# Crystals of space group P-4m2 that contain arsenic: band gaps

For 9 crystals of space group P-4m2 that contain arsenic, the band gaps listed here were obtained from calculations with mBJ, carried out in VASP 6.6.1. All structures used here were first relaxed with PBE. It should be understood that the mean atomic mass follows from the formula and is not a calculated result.

```
crystal   mean atomic mass (u)  band gap (eV)
AlInAs2                     73           1.34
Ga2AsP                      61           1.87
In2AsP                      84           0.82
GaBAs2                      58           1.08
Al4AsP3                     34           2.20
In2SbAs                    107           0.00
GaAlAs2                     62           1.74
Al4BiAs3                    68           1.15
GaInAs2                     84           0.57
```

In general, a higher mean atomic mass is accompanied by a smaller band gap, though the relation is not strict. Compare AlInAs2 and GaBAs2: the mean atomic mass is higher for AlInAs2 (73 u against 58 u), whereas the band gap of AlInAs2 is larger (1.34 eV against 1.08 eV). This does not follow the tendency. The largest band gap in the table belongs to Al4AsP3 (2.20 eV). The smallest is that of In2SbAs (0.00 eV).